Calculated values of volume per atom and density follow for 14 crystals of space group R32. Method: PET-MAD-S 1.6. Program: UPET. Note on the mass column: it is taken from the formula and was not calculated.

\begin{tabular}{lrrr}
\hline
crystal & mean atomic mass (u) & volume per atom (Å³) & density (g/cm³) \\
\hline
TaW2N3 & 98.44 & 10.351 & 15.793 \\
TaRu11 & 107.73 & 13.860 & 12.907 \\
Mo3AsP2 & 70.79 & 15.011 & 7.831 \\
LaLuAl2O6 & 46.38 & 10.413 & 7.396 \\
RbBe2BO3F2 & 22.26 & 12.508 & 2.955 \\
AlInO3 & 37.96 & 10.531 & 5.986 \\
Ni3Se2 & 66.80 & 14.889 & 7.450 \\
ZrNb5N6 & 53.32 & 10.904 & 8.120 \\
TiNb5N6 & 49.70 & 10.493 & 7.865 \\
W3P2N & 104.58 & 13.026 & 13.332 \\
NaLiMo2O6 & 31.78 & 10.801 & 4.886 \\
Zr3Te2S & 93.49 & 22.230 & 6.984 \\
Cu5Sn & 72.74 & 13.201 & 9.150 \\
LaSc2SbO6 & 44.66 & 13.062 & 5.677 \\
\hline
\end{tabular}

The trend is positive. Crystals whose mean atomic mass is higher usually show a higher density. Zr3Te2S and ZrNb5N6 do not fit. With 93.49 u against 53.32 u, Zr3Te2S has the higher mean atomic mass. Its density, 6.984 g/cm³, is nonetheless lower than that of ZrNb5N6, 8.120 g/cm³. Why is Zr3Te2S less dense than ZrNb5N6 despite heavier atoms? The volume per atom is larger: 22.230 Å³ for Zr3Te2S, 10.904 Å³ for ZrNb5N6. Since density is mass per atom over volume per atom, the extra volume outweighs the extra mass. The same kind of exception occurs for TaRu11 and TaW2N3. TaRu11 has the higher mean atomic mass, 107.73 u compared with 98.44 u. Its density, however, is lower, 12.907 g/cm³ compared with 15.793 g/cm³. TaRu11 is less dense than TaW2N3 although its atoms are heavier. The reason is volume: 13.860 Å³ per atom for TaRu11, against 10.351 Å³ for TaW2N3. Density is mean atomic mass over volume per atom. For crystals that contain oxygen (5 of them), the average density is 5.380 g/cm³. For the others it is 9.937 g/cm³.